**Calculated density, effective electron mass and lattice parameter a for crystals of space group R-3 that contain oxygen**

For 6 crystals of space group R-3 that contain oxygen we calculated the density, effective electron mass and lattice parameter a with vdW-DF-cx in SIESTA, and the table collects those values. The mean atomic mass column is just worked out from the formula of each crystal.

\begin{tabular}{lrrrr}
\hline
crystal & density (g/cm³) & electron mass (mₑ) & mean atomic mass (u) & a (Å) \\
\hline
TaPb2BiO6 & 9.893 & 0.731 & 90.0 & 6.128 \\
LiBiO3 & 6.910 & 0.313 & 52.8 & 5.537 \\
LiAsO3 & 4.360 & 0.501 & 26.0 & 4.911 \\
SiSn3O8 & 6.774 & 0.132 & 42.7 & 6.985 \\
La2AlInO6 & 6.829 & 0.635 & 51.6 & 5.680 \\
LiSbO3 & 5.005 & 0.410 & 35.3 & 5.315 \\
\hline
\end{tabular}

Every crystal keeps its position whether you sort by density or by mean atomic mass.